### Tin vacancies: defect formation energy, density of states near the Fermi level, outward shift of the neighbours and maximum shift of a host atom

Calculated with PBEsol in the unnamed code: defect formation energy, density of states near the Fermi level, outward shift of the neighbours and maximum shift of a host atom of 10 tin vacancies.

```
crystal   crystal structure                                                                   defect  defect formation energy (eV)  DOS within 0.4 eV of the Fermi level (states/eV per atom)  mean outward shift of neighbours (Å)  max. shift of a host atom (Å)
AuSn                   Cmcm  Sn vacancy, −1.5% biaxial strain in the (11-20) plane, cell of 31 atoms                           1.3                                                        0.4                                   0.0                            0.2
SiGeSn2                P3m1                              Sn vacancy (next to 4 Sn), cell of 31 atoms                           0.7                                                        0.3                                  -0.6                            0.6
Pd5GeSn              P4/mmm                                             Sn vacancy, cell of 27 atoms                           3.9                                                        0.5                                   0.0                            0.1
AgSnBi                 R-3m                                             Sn vacancy, cell of 23 atoms                           1.2                                                        0.3                                  -0.1                            0.5
WSnO4                I4_1md                                             Sn vacancy, cell of 23 atoms                           0.4                                                        0.3                                   0.1                            0.2
GeSn            zinc blende                                             Sn vacancy, cell of 31 atoms                           2.5                                                        0.3                                  -0.6                            0.6
CuAu5Sn6               C2/m                     Sn vacancy (next to 4 Au and 2 Cu), cell of 35 atoms                           1.5                                                        0.4                                   0.0                            0.1
Pt3Sn4                 R-3m                               Sn vacancy (7-fold site), cell of 27 atoms                           1.5                                                        0.4                                   0.0                            0.2
SiSn                   Ama2                     Sn vacancy (next to 2 Si and 2 Sn), cell of 47 atoms                           0.5                                                        0.4                                  -0.2                            0.8
Ti3Sn            Cu3Au type                                             Sn vacancy, cell of 31 atoms                           3.6                                                        1.4                                   0.0                            0.0
```

Mostly, the maximum shift of a host atom is smaller in crystals whose outward shift of the neighbours is larger. The Sn vacancy in WSnO4 and the Sn vacancy in Ti3Sn go against this. The Sn vacancy in WSnO4 has the larger outward shift of the neighbours (0.1 Å against 0.0 Å), yet its maximum shift of a host atom is larger: 0.2 Å against 0.0 Å. The Sn vacancy in SiSn has the largest maximum shift of a host atom in the table, 0.8 Å. The Sn vacancy in Ti3Sn has the smallest, 0.0 Å. All defects here are neutral, and atoms are exchanged with the pure elements.